## Crystals of space group F-43m compared by Debye temperature and product of resistivity and mean free path

The table lists the Debye temperature and product of resistivity and mean free path of 10 crystals of space group F-43m, calculated with PBEsol in the unnamed code.

| crystal | elastic Debye temperature (K) | resistivity × mean free path (×10⁻¹⁶ Ω m²) |
|---|---|---|
| ZrHfAl4 | 513.25 | 57.358 |
| HfTiAl4 | 537.57 | 56.300 |
| TiAlCuW | 295.50 | 18.365 |
| HfTaAl4 | 450.95 | 15.988 |
| ZrNi4Cu | 471.89 | 11.878 |
| TiTaRuW | 332.13 | 11.620 |
| TaWMo2 | 380.82 | 8.444 |
| ZrTiIrMo | 369.52 | 8.006 |
| GaAgPtRu | 258.25 | 7.954 |
| AlAgPtRu | 293.24 | 7.925 |

The Debye temperature is highest for HfTiAl4 (537.57 K) and lowest for GaAgPtRu (258.25 K). Debye temperature and product of resistivity and mean free path mostly rise together here. One exception: TaWMo2 has a higher Debye temperature than TiAlCuW (380.82 K against 295.50 K), while its product of resistivity and mean free path is smaller (8.444 ×10⁻¹⁶ Ω m² against 18.365 ×10⁻¹⁶ Ω m²).